The formation energy and lattice parameter a of crystals of the CsCl type

For a first look at crystals of the CsCl type, the table shows the formation energy and lattice parameter a of 10 of them, as calculated with AM05 in VASP.

```
crystal  formation energy (eV/atom)   a (Å)
NiCu                           0.08  2.7864
CrSi                          -0.18  2.8383
MnNi                           0.05  2.8670
FeRu                           0.23  2.9056
TiNi                          -0.36  2.9680
TiZn                          -0.21  3.1014
MgCu                          -0.05  3.1197
TiPd                          -0.46  3.1296
TiPt                          -0.77  3.1354
HfRu                          -0.77  3.1987
```

Crystals with a higher formation energy mostly have a smaller lattice parameter a. The trend is not followed by FeRu and CrSi. The formation energy of FeRu is higher (0.23 eV/atom, against -0.18 eV/atom for CrSi), while the lattice parameter a of FeRu, at 2.9056 Å, is larger than the 2.8383 Å of CrSi. For TiNi -0.36 eV/atom, TiPd -0.46 eV/atom, TiPt -0.77 eV/atom, where one element moves down its group and the rest stays the same, the formation energy drops from each crystal to the next. On average, the formation energy is -0.45 eV/atom for the 4 crystals that contain titanium and -0.11 eV/atom for the remaining ones.